## Point defects in crystals that contain aluminium: distance to the site's neighbours, maximum atomic spin moment and change in volume per atom

For 8 point defects in crystals that contain aluminium, the table gives the distance to the site's neighbours, maximum atomic spin moment and change in volume per atom that the unnamed code yields at the PBEsol level.

| crystal | crystal structure | defect | mean distance to neighbours (Å) | max. spin moment of an atom (μB) | change in volume (%) |
|---|---|---|---|---|---|
| CaAl2O4 | P2_1/m | Pb-doped, cell of 28 atoms | 2.25 | 0.2 | 7.117 |
| LaAlO3 | R-3c | 12.5% Pb | 2.20 | 0.2 | 6.442 |
| TaAlCo2 | Heusler | Sn-doped, cell of 32 atoms | 2.62 | 1.0 | 1.432 |
| ScAl3O6 | R3 | N-doped, cell of 40 atoms | 2.03 | 0.5 | 0.606 |
| AlNi3 | Cu3Au type | Fe-doped, cell of 32 atoms | 2.50 | 2.6 | 0.446 |
| Al2Fe6C | P4/mmm | Co-doped, cell of 36 atoms | 1.87 | 2.2 | -0.140 |
| Mn6AlCuC2 | P4/mmm | Li-doped, cell of 40 atoms | 1.89 | 2.3 | -0.245 |
| Mn4Al11 | P-1 | Fe-doped, cell of 30 atoms | 2.66 | 2.2 | -0.294 |

Where the maximum atomic spin moment is larger, the change in volume per atom is usually smaller. An exception is Fe-doped AlNi3, whose maximum atomic spin moment of 2.6 μB is larger than that of Fe-doped Mn4Al11 (2.2 μB), while its change in volume per atom, 0.446 %, is larger than that of Fe-doped Mn4Al11, -0.294 %. For the 3 crystals that contain oxygen, the mean change in volume per atom is 4.722 %, while the remaining crystals average 0.240 %.